# Computed Young's modulus, Poisson's ratio and lattice parameter c for crystals of the NiAs type

For 10 crystals of the NiAs type, the Young's modulus, Poisson's ratio and lattice parameter c have been calculated with PBE, using VASP 6.6.1. The results are collected in the table below. The mean atomic mass is given by the composition and is therefore independent of the calculations reported here.

| crystal | mean atomic mass (u) | Young's modulus (GPa) | Poisson's ratio | c (Å) |
|---|---|---|---|---|
| GeTe | 100.11 | 71 | 0.246 | 7.2953 |
| YN | 51.46 | 216 | 0.254 | 5.9957 |
| TaAs | 127.94 | 254 | 0.254 | 7.0797 |
| NbP | 61.94 | 272 | 0.254 | 6.7200 |
| InTe | 121.21 | 53 | 0.273 | 7.6889 |
| NaBr | 51.45 | 23 | 0.300 | 7.5350 |
| PtPb | 201.14 | 79 | 0.354 | 5.5464 |
| NiSi | 43.39 | 123 | 0.375 | 4.8188 |
| NbCu | 78.23 | 78 | 0.413 | 4.7160 |
| AuHg | 198.78 | 30 | 0.421 | 5.4920 |

Of the crystals in the table, AuHg has the highest Poisson's ratio, at 0.421, and GeTe the lowest, at 0.246. In general, the higher the Poisson's ratio, the smaller the lattice parameter c, with some exceptions. NaBr and YN form an exception: the higher Poisson's ratio belongs to NaBr (0.300, compared with 0.254), whereas its lattice parameter c (7.5350 Å) is larger than that of YN (5.9957 Å).